We calculated the minimum direct gaps of 19 crystals of four elements. The method was PBE, and the program was CP2K. The results are in the table. We did not relax the structures here. That had been done earlier with r2SCAN. The mean atomic mass came from the formula alone, not from the calculations.

```json
[
  {"crystal": "CaTiAl2O6", "structure": "P4/mmm", "minimum direct gap (eV)": 0.9, "mean atomic mass (u)": 23.8},
  {"crystal": "Mg6TeSO12", "structure": "R-3", "minimum direct gap (eV)": 3.2, "mean atomic mass (u)": 24.9},
  {"crystal": "Na3ScCl4F2", "structure": "I4/mmm", "minimum direct gap (eV)": 4.5, "mean atomic mass (u)": 29.4},
  {"crystal": "Ca2ScNbO6", "structure": "P4/mmm", "minimum direct gap (eV)": 1.4, "mean atomic mass (u)": 31.4},
  {"crystal": "NaLaTi2O6", "structure": "I-42m", "minimum direct gap (eV)": 2.1, "mean atomic mass (u)": 35.4},
  {"crystal": "Sr2ZrTiO6", "structure": "P4/mmm", "minimum direct gap (eV)": 2.1, "mean atomic mass (u)": 41.0},
  {"crystal": "LaAl2SbO6", "structure": "I-42m", "minimum direct gap (eV)": 1.9, "mean atomic mass (u)": 41.1},
  {"crystal": "TaNb2VO10", "structure": "Amm2", "minimum direct gap (eV)": 2.0, "mean atomic mass (u)": 41.3},
  {"crystal": "Na2TaNbO6", "structure": "Pmm2", "minimum direct gap (eV)": 2.2, "mean atomic mass (u)": 41.6},
  {"crystal": "NaLaZr2O6", "structure": "Fm-3m", "minimum direct gap (eV)": 2.8, "mean atomic mass (u)": 44.0},
  {"crystal": "ZrAl2PbO6", "structure": "I-42m", "minimum direct gap (eV)": 2.8, "mean atomic mass (u)": 44.8},
  {"crystal": "Sc2AlIn3N6", "structure": "Fmmm", "minimum direct gap (eV)": 1.2, "mean atomic mass (u)": 45.4},
  {"crystal": "Sc2GaIn2N5", "structure": "Cm", "minimum direct gap (eV)": 1.9, "mean atomic mass (u)": 45.9},
  {"crystal": "Sr2MgWO6", "structure": "Fm-3m", "minimum direct gap (eV)": 3.0, "mean atomic mass (u)": 47.9},
  {"crystal": "LaAl2BiO6", "structure": "I-42m", "minimum direct gap (eV)": 2.5, "mean atomic mass (u)": 49.8},
  {"crystal": "LaLuSc2O6", "structure": "P-3m1", "minimum direct gap (eV)": 3.1, "mean atomic mass (u)": 50.0},
  {"crystal": "SrHf2SnO6", "structure": "Amm2", "minimum direct gap (eV)": 3.5, "mean atomic mass (u)": 65.9},
  {"crystal": "WPb2TeO8", "structure": "I-4", "minimum direct gap (eV)": 2.6, "mean atomic mass (u)": 71.2},
  {"crystal": "SiGeSnTe6", "structure": "Cc", "minimum direct gap (eV)": 0.5, "mean atomic mass (u)": 109.4}
]
```

In these crystals, the minimum direct gap did not follow the mean atomic mass in any clear way.